The following table gives 10 crystals of space group P3m1 that contain nitrogen together with their lattice parameter a, elastic constant C13, Poisson's ratio and estimated Vickers hardness, as obtained from PET-OMat-S calculations run in UPET.

| crystal | a (Å) | C13 (GPa) | Poisson's ratio | estimated Vickers hardness (GPa) |
|---|---|---|---|---|
| GaB2PN2 | 3.03 | 80 | 0.37 | 8.06 |
| Ga3InAs2N2 | 3.66 | 63 | 0.36 | 3.37 |
| Al4GaBN6 | 3.06 | 100 | 0.34 | 10.94 |
| Al2GaAs2N | 3.80 | 45 | 0.31 | 4.89 |
| AlIn2P2N | 3.89 | 47 | 0.30 | 5.39 |
| In3P2N | 4.00 | 42 | 0.30 | 4.82 |
| Ga3As2N | 3.81 | 39 | 0.29 | 5.38 |
| AlGa2AsN2 | 3.44 | 57 | 0.27 | 8.55 |
| Ga2InN3 | 3.33 | 69 | 0.26 | 12.58 |
| GaAlN2 | 3.17 | 81 | 0.23 | 17.74 |

Crystals with a higher elastic constant C13 tend to have a smaller lattice parameter a, although the trend is not strict. One exception is worth pointing out: Ga3InAs2N2 has a higher elastic constant C13 than AlGa2AsN2 (63 GPa against 57 GPa), but its lattice parameter a is larger, 3.66 Å compared with 3.44 Å. The mean elastic constant C13 is 51 GPa for the 4 crystals that contain arsenic and 70 GPa for all other crystals in the table. The elastic constant C13 ranges from 39 GPa for Ga3As2N up to 100 GPa for Al4GaBN6.